Below are the distance to the site's neighbours and maximum gap near the Fermi level of 15 point defects in crystals that contain tungsten. All values come from PBEsol calculations run in the unnamed code.

<table>
<tr><th>crystal</th><th>crystal structure</th><th>defect</th><th>mean distance to neighbours (Å)</th><th>max. gap near the Fermi level (eV)</th></tr>
<tr><td>WPb2O5</td><td>C2/m</td><td>V-doped, cell of 32 atoms</td><td>1.722</td><td>2.7</td></tr>
<tr><td>WMoO6</td><td>P4mm</td><td>Ta-doped, cell of 32 atoms</td><td>1.932</td><td>0.5</td></tr>
<tr><td>WSnO5</td><td>Cm</td><td>Hf-doped, cell of 42 atoms</td><td>2.050</td><td>2.1</td></tr>
<tr><td>MgWO4</td><td>P2/c</td><td>S-doped, cell of 24 atoms</td><td>2.175</td><td>2.3</td></tr>
<tr><td>WMoO4</td><td>–</td><td>Ru-doped, sheet, cell of 36 atoms</td><td>2.175</td><td>0.4</td></tr>
<tr><td>Ag2WSe4</td><td>–</td><td>V-doped, sheet, cell of 28 atoms</td><td>2.313</td><td>1.0</td></tr>
<tr><td>Cu2WP2Cl2</td><td>–</td><td>Ta-doped, sheet, cell of 28 atoms</td><td>2.325</td><td>0.5</td></tr>
<tr><td>SrWO4</td><td>I4_1/a</td><td>10% Lu</td><td>2.363</td><td>4.2</td></tr>
<tr><td>CaWO4</td><td>I4_1/a</td><td>12.5% Bi</td><td>2.444</td><td>3.6</td></tr>
<tr><td>WSeS</td><td>–</td><td>P-doped, sheet, cell of 36 atoms</td><td>2.447</td><td>1.6</td></tr>
<tr><td>WMoSe2S2</td><td>–</td><td>25% Cl, sheet</td><td>2.495</td><td>1.1</td></tr>
<tr><td>WMoS4</td><td>–</td><td>Se-doped, sheet, cell of 36 atoms</td><td>2.522</td><td>1.8</td></tr>
<tr><td>WS2</td><td>–</td><td>As-doped, sheet, cell of 36 atoms</td><td>2.562</td><td>1.8</td></tr>
<tr><td>WMoTe4</td><td>–</td><td>Nb-doped, sheet, cell of 36 atoms</td><td>2.755</td><td>1.1</td></tr>
<tr><td>WMoSe4</td><td>–</td><td>Sb-doped, sheet, cell of 36 atoms</td><td>2.759</td><td>1.4</td></tr>
</table>

Comparing the distance to the site's neighbours with the maximum gap near the Fermi level across the table shows no clear pattern. The maximum gap near the Fermi level is largest for SrWO4 with 10% Lu (4.2 eV) and smallest for Ru-doped WMoO4 (0.4 eV).